### Calculated Drude plasma energy, product of resistivity and mean free path and mean nearest-neighbour distance of crystals with the fcc structure

We calculate the Drude plasma energy, product of resistivity and mean free path and mean nearest-neighbour distance of 6 crystals with the fcc structure. We use rSCAN and run the calculations in VASP 6.6.1. The table below shows the results.

| crystal | Drude plasma energy (eV) | resistivity × mean free path (×10⁻¹⁶ Ω m²) | mean nearest-neighbour distance (Å) |
|---|---|---|---|
| Al | 12.367 | 5.30 | 2.824 |
| Tc | 10.699 | 3.48 | 2.718 |
| Ir | 10.675 | 3.74 | 2.725 |
| Au | 9.121 | 8.55 | 2.917 |
| Pt | 8.769 | 3.62 | 2.788 |
| Pd | 7.291 | 4.43 | 2.762 |

The table shows a trend. The mean nearest-neighbour distance is usually larger in crystals whose product of resistivity and mean free path is larger. An exception is Ir against Pt. Its product of resistivity and mean free path is larger (3.74 ×10⁻¹⁶ Ω m² against 3.62 ×10⁻¹⁶ Ω m²), yet its mean nearest-neighbour distance is smaller (2.725 Å against 2.788 Å). Tc shows the smallest product of resistivity and mean free path, 3.48 ×10⁻¹⁶ Ω m². Au shows the largest, 8.55 ×10⁻¹⁶ Ω m².